Transverse speed of sound, Poisson's ratio and Young's modulus of crystals that contain silicon

Here we compare transverse speed of sound, Poisson's ratio and Young's modulus for 19 crystals that contain silicon. The values come from calculations with SevenNet-0, run in SevenNet.

| crystal | transverse speed of sound (km/s) | Poisson's ratio | Young's modulus (GPa) |
|---|---|---|---|
| Ag2HgSiTe4 (I-42m) | 1.16 | 0.3986 | 23 |
| Ni2IrSi6 (P-3m1) | 1.18 | 0.4736 | 26 |
| HfRu2Si2 (I4/mmm) | 1.26 | 0.4565 | 43 |
| CoPt3Si3Ge (Pm) | 1.70 | 0.4067 | 92 |
| Hf3Pt2Si3 (Cmcm) | 1.71 | 0.3970 | 101 |
| In6IrSi2O8 (Fm-3m) | 1.82 | 0.3839 | 61 |
| Co2Ni2RuSi10 (I4mm) | 1.83 | 0.4465 | 49 |
| WMo2Si6 (C222) | 2.29 | 0.4085 | 109 |
| NiPtRu2Si4 (Pm) | 2.50 | 0.3507 | 144 |
| V6SiSn (Pm-3) | 2.82 | 0.3554 | 143 |
| Co2SiGe (P2_1) | 2.92 | 0.3317 | 177 |
| Hf2SiSnO8 (I-4m2) | 2.93 | 0.3575 | 167 |
| TiSiO4 (P2_1) | 3.28 | -0.0209 | 44 |
| Sc2TiSiO7 (Cm) | 4.02 | 0.3231 | 142 |
| Si9Ge (R3m) | 4.18 | 0.2845 | 117 |
| HfTiSiGeO8 (Imm2) | 4.30 | 0.2808 | 291 |
| SiGe2SnO8 (P-1) | 4.50 | 0.2659 | 299 |
| Si2GeSnO8 (C2/m) | 4.93 | 0.2668 | 336 |
| NbSi7C8 (P3m1) | 5.38 | 0.2796 | 271 |

The highest transverse speed of sound belongs to NbSi7C8 (5.38 km/s). The lowest transverse speed of sound belongs to Ag2HgSiTe4 (1.16 km/s). Poisson's ratio and transverse speed of sound tend to move in opposite directions. Where the Poisson's ratio is higher, the transverse speed of sound is mostly lower.

Co2Ni2RuSi10 goes against this. Its Poisson's ratio is higher than that of Ag2HgSiTe4, 0.4465 against 0.3986. Yet its transverse speed of sound is higher: 1.83 km/s against 1.16 km/s. Another case goes against the trend. Compare WMo2Si6 with Hf3Pt2Si3. For Poisson's ratio, WMo2Si6 leads with 0.4085, while Hf3Pt2Si3 has 0.3970. For transverse speed of sound, the order does not follow: WMo2Si6 has 2.29 km/s, Hf3Pt2Si3 has 1.71 km/s, so the value for WMo2Si6 is higher. Group the crystals by whether they contain germanium. There are 6 that do, with a mean transverse speed of sound of 3.75 km/s. The others have a mean of 2.48 km/s.